Calculations with MACE-MPA-0+D3(BJ) in MACE 0.3.16 gave the density, elastic constant C33 and longitudinal speed of sound of 9 crystals of four elements. The table below shows the results.

| crystal | density (g/cm³) | C33 (GPa) | longitudinal speed of sound (km/s) |
|---|---|---|---|
| Hf2SiSnO8 (I-4m2) | 7.2 | 429.9 | 6.3 |
| YScAlN3 (P3m1) | 5.0 | 408.3 | 8.4 |
| BaHfAl2O6 (P4/mmm) | 7.3 | 323.0 | 6.6 |
| Sr3HfGeO7 (I4mm) | 6.4 | 271.4 | 6.3 |
| Ba2InSbO6 (P4/mmm) | 6.9 | 194.2 | 5.7 |
| ScAlGa2N4 (P-42m) | 4.7 | 190.8 | 7.6 |
| Zn3Cd2Se2S3 (R3m) | 4.9 | 115.8 | 4.3 |
| BaSrTeO (P4/mmm) | 4.9 | 88.0 | 4.0 |
| Al4As3PO16 (I-4) | 2.6 | 49.4 | 4.1 |

Among these crystals, the density is highest for BaHfAl2O6 and lowest for Al4As3PO16. The values are 7.3 g/cm³ and 2.6 g/cm³. The density and the elastic constant C33 tend to rise together. A higher density usually goes with a higher elastic constant C33. Ba2InSbO6 and YScAlN3 are an exception. Ba2InSbO6 has the higher density (6.9 g/cm³ against 5.0 g/cm³). Yet its elastic constant C33 is lower, at 194.2 GPa against 408.3 GPa. The mean density is 7.0 g/cm³ for the 3 crystals that contain hafnium. It is 4.8 g/cm³ for the rest.